The table below lists the mean nearest-neighbour distance, transverse speed of sound and minimum optical phonon frequency of 9 crystals of space group Imm2 that contain tin, as calculated with PET-MAD-S 1.6 in UPET.

<table>
<tr><th>crystal</th><th>mean nearest-neighbour distance (Å)</th><th>transverse speed of sound (km/s)</th><th>min. optical phonon at Γ (cm⁻¹)</th></tr>
<tr><td>Ge2SnC3</td><td>2.0075</td><td>4.482</td><td>155.16</td></tr>
<tr><td>Ge3Sn3N8</td><td>1.9942</td><td>4.143</td><td>113.30</td></tr>
<tr><td>Si4SnC</td><td>2.2046</td><td>3.984</td><td>116.20</td></tr>
<tr><td>Si7GeSn2</td><td>2.4278</td><td>3.416</td><td>61.55</td></tr>
<tr><td>Si3Ge2Sn</td><td>2.4334</td><td>3.132</td><td>75.89</td></tr>
<tr><td>Si3GeSn2</td><td>2.5015</td><td>2.892</td><td>65.00</td></tr>
<tr><td>SnPb2C3</td><td>2.2240</td><td>2.685</td><td>78.36</td></tr>
<tr><td>Ge9Sn</td><td>2.4794</td><td>2.534</td><td>54.65</td></tr>
<tr><td>GeSn5Pb4</td><td>2.8338</td><td>1.551</td><td>22.63</td></tr>
</table>

Crystals with a higher transverse speed of sound mostly have a smaller mean nearest-neighbour distance. An exception is found in Si3Ge2Sn and SnPb2C3: Si3Ge2Sn has the higher transverse speed of sound of the two (3.132 km/s against 2.685 km/s), yet its mean nearest-neighbour distance is larger than that of SnPb2C3 (2.4334 Å against 2.2240 Å). Ge2SnC3 is found to have the highest transverse speed of sound in the table (4.482 km/s), while GeSn5Pb4 has the lowest (1.551 km/s).